Computed Young's modulus, elastic constant C44 and elastic constant C13 for a set of crystals that contain niobium

The table contains 10 crystals that contain niobium. For each crystal it shows the Young's modulus, elastic constant C44 and elastic constant C13, calculated with PBEsol in the unnamed plane-wave code.

```
crystal             Young's modulus (GPa)  C44 (GPa)  C13 (GPa)
NbMoN2 (P-6m2)                     507.58        171     214.87
HfTiNbN3 (P3m1)                    436.35        223     218.53
NbSi3C4 (P3m1)                     265.41         49      85.49
Ba2NbGaO6 (P4/mmm)                 246.57        105     100.07
NbNi2Si2 (I4/mmm)                  229.64         91     163.78
NbSiC2 (R3m)                       209.07         37     110.91
Nb2Mo (I4/mmm)                     168.43         42     141.96
TaNb3CN3 (P3m1)                    154.58         37     197.68
Nb8Sn (I4/mmm)                     108.89         51     138.70
Li2NbF6 (P-31m)                     85.00         44      44.44
```

Of all crystals in the table, NbMoN2 has the highest Young's modulus and Li2NbF6 the lowest. In general, the elastic constant C44 is higher where the Young's modulus is higher, although there are exceptions. Compare NbSiC2 and Nb8Sn. NbSiC2 has the higher Young's modulus, 209.07 GPa against 108.89 GPa. Its elastic constant C44, however, is lower: 37 GPa against 51 GPa. For the 3 crystals that contain nitrogen, the mean Young's modulus is 366.17 GPa, compared with 187.57 GPa for the others.